Below are 15 elemental crystals. For each one the table gives the Fermi velocity and density of states near the Fermi level, as calculated with LDA in Quantum ESPRESSO 7.5.

```
crystal	mean Fermi velocity (×10⁵ m/s)	DOS within 0.2 eV of the Fermi level (states/eV per atom)
Pt (fcc)	4.4	1.74
Fe (fcc)	3.9	1.54
Co (bcc)	3.1	1.50
Hf (fcc)	5.0	1.38
Ir (R-3m)	5.5	1.03
Zr (hcp)	3.5	1.02
Fe (bcc)	4.2	0.97
Sb (I4_1/amd)	13.8	0.53
Li (hcp)	7.5	0.49
Sb (Pm-3m)	16.3	0.47
Se (Pm-3m)	16.7	0.47
In (bcc)	15.8	0.44
In (I4/mmm)	15.5	0.44
Si (I4/mmm)	17.7	0.40
Ag (bcc)	13.9	0.27
```

There is a general tendency for the density of states near the Fermi level to be lower in crystals whose Fermi velocity is higher. Exceptions exist. Take Se: its Fermi velocity, 16.7 ×10⁵ m/s, is higher than that of Ag, 13.9 ×10⁵ m/s. Yet its density of states near the Fermi level, 0.47 states/eV per atom, is higher than that of Ag, 0.27 states/eV per atom. A further exception is Pt compared with Zr. Its Fermi velocity is higher, 4.4 ×10⁵ m/s against 3.5 ×10⁵ m/s, but its density of states near the Fermi level of 1.74 states/eV per atom is higher than the 1.02 states/eV per atom of Zr. At the top end of the density of states near the Fermi level range sits Pt with 1.74 states/eV per atom, and at the bottom end sits Ag with 0.27 states/eV per atom.